For 11 films with (100) faces, the work function, density of states near the Fermi level and net spin moment per atom were computed with LDA in GPAW 26.7.0, and the results appear in the table. Before these calculations, the crystal structures had been relaxed with PBEsol.

```
crystal	crystal structure	film	work function (eV)	DOS within 0.2 eV of the Fermi level (states/eV per atom)	net moment per atom (μB)
CoRuSi2(100)	P2_1	9.1 Å	4.675	0.488	0.000
LiMnAs(100)	P4/nmm	9.6 Å	3.657	0.594	0.674
V2W5Si5Ge3(100)	–	8 Å, V at the surface	4.669	0.747	0.104
TiVSiGe(100)	–	7 Å, V at the surface	4.619	0.854	0.206
TiVSi2(100)	–	7 Å, V at the surface	4.357	0.921	0.000
CoCu(100)	C2/m	16.2 Å	5.225	0.943	0.757
BaFe2AsP(100)	I4mm	3.8 Å	4.530	0.949	0.758
CoPd(100)	–	8 Å, Pd at the surface	4.888	1.135	1.121
Co3Pd2Ir(100)	–	8 Å, Ir at the surface	5.040	1.354	1.181
InCo2Au(100)	–	7 Å, Co at the surface	4.621	1.685	0.856
Ni2Pd(100)	Immm	6.5 Å	4.948	1.867	0.581
```

The 4 crystals that contain silicon had a mean net spin moment per atom of 0.077 μB, the rest one of 0.847 μB. The net spin moment per atom and the density of states near the Fermi level tended to go up together in this table. The tendency did not hold for LiMnAs(100) and TiVSi2(100). Although LiMnAs(100) had the larger net spin moment per atom, 0.674 μB against 0.000 μB, its density of states near the Fermi level was lower (0.594 states/eV per atom against 0.921 states/eV per atom).